# Table of mean nearest-neighbour distance, minimum direct gap, formation energy and density for crystals that contain germanium

This table gives calculated values of the mean nearest-neighbour distance, minimum direct gap, formation energy and density for 8 crystals that contain germanium, obtained with PBE in GPAW.

```json
[
  {"crystal": "Si6Ge5Sn", "structure": "Cm", "mean nearest-neighbour distance (Å)": 2.414, "minimum direct gap (eV)": 0.25, "formation energy (eV/atom)": 0.05, "density (g/cm³)": 3.9},
  {"crystal": "Si4Ge", "structure": "Cm", "mean nearest-neighbour distance (Å)": 2.379, "minimum direct gap (eV)": 0.94, "formation energy (eV/atom)": 0.01, "density (g/cm³)": 2.9},
  {"crystal": "CsGeCl3", "structure": "cubic perovskite", "mean nearest-neighbour distance (Å)": 2.886, "minimum direct gap (eV)": 1.03, "formation energy (eV/atom)": -1.38, "density (g/cm³)": 3.4},
  {"crystal": "LiAgGeS3", "structure": "P2_1", "mean nearest-neighbour distance (Å)": 2.310, "minimum direct gap (eV)": 1.54, "formation energy (eV/atom)": -0.58, "density (g/cm³)": 3.6},
  {"crystal": "GeHClO", "structure": "Pmm2", "mean nearest-neighbour distance (Å)": 1.757, "minimum direct gap (eV)": 1.69, "formation energy (eV/atom)": -0.78, "density (g/cm³)": 3.2},
  {"crystal": "NaGeN", "structure": "P6_3mc", "mean nearest-neighbour distance (Å)": 2.176, "minimum direct gap (eV)": 1.80, "formation energy (eV/atom)": -0.13, "density (g/cm³)": 4.2},
  {"crystal": "ZrGeO3", "structure": "cubic perovskite", "mean nearest-neighbour distance (Å)": 2.230, "minimum direct gap (eV)": 1.84, "formation energy (eV/atom)": -2.06, "density (g/cm³)": 5.0},
  {"crystal": "Si2GeSnO8", "structure": "Cmmm", "mean nearest-neighbour distance (Å)": 1.845, "minimum direct gap (eV)": 2.17, "formation energy (eV/atom)": -1.98, "density (g/cm³)": 5.4}
]
```

The mean nearest-neighbour distance is largest for CsGeCl3 (2.886 Å) and smallest for GeHClO (1.757 Å). Sorted by minimum direct gap, the crystals fall roughly into the reverse order by mean nearest-neighbour distance. A larger minimum direct gap usually comes with a smaller mean nearest-neighbour distance. ZrGeO3 and GeHClO run against this tendency. Although the minimum direct gap of ZrGeO3 is larger, 1.84 eV as against 1.69 eV, its mean nearest-neighbour distance (2.230 Å) is larger than that of GeHClO (1.757 Å). Since PBE usually overestimates volumes slightly, the densities obtained with it are slightly too low.